## Calculated defect formation energy and density of states near the Fermi level for niobium vacancies

Below you find the defect formation energy and density of states near the Fermi level of 7 niobium vacancies. None of these values were measured. They were calculated with r2SCAN in VASP.

```
crystal    crystal structure                                              defect  defect formation energy (eV)  DOS within 0.4 eV of the Fermi level (states/eV per atom)
HfTaNb2N4               P3m1          Nb vacancy (site 2 of 2), cell of 31 atoms                          2.79                                                      0.271
NbCuPd6               P4/mmm                        Nb vacancy, cell of 31 atoms                          3.46                                                      0.893
Nb2WCN2                 P3m1  Nb vacancy (next to 3 C and 3 N), cell of 23 atoms                          4.33                                                      0.195
TiNbCN                 P-6m2          Nb vacancy (next to 5 C), cell of 35 atoms                          4.55                                                      0.385
Ta3NbC4                P-6m2                        Nb vacancy, cell of 31 atoms                          4.21                                                      0.287
NbAl3                 I4/mmm                        Nb vacancy, cell of 35 atoms                          2.99                                                      0.201
TaNbN2                 P-3m1                        Nb vacancy, cell of 35 atoms                          2.69                                                      0.320
```

Which crystal has the highest density of states near the Fermi level? The answer is the Nb vacancy in NbCuPd6, with 0.893 states/eV per atom. The lowest density of states near the Fermi level is found for the Nb vacancy in Nb2WCN2, with 0.195 states/eV per atom. Sorting the crystals by defect formation energy does not sort them by density of states near the Fermi level. No clear link between the two appears here. Two points about the defects. They carry no charge. Their energies are for atoms exchanged with the pure elements.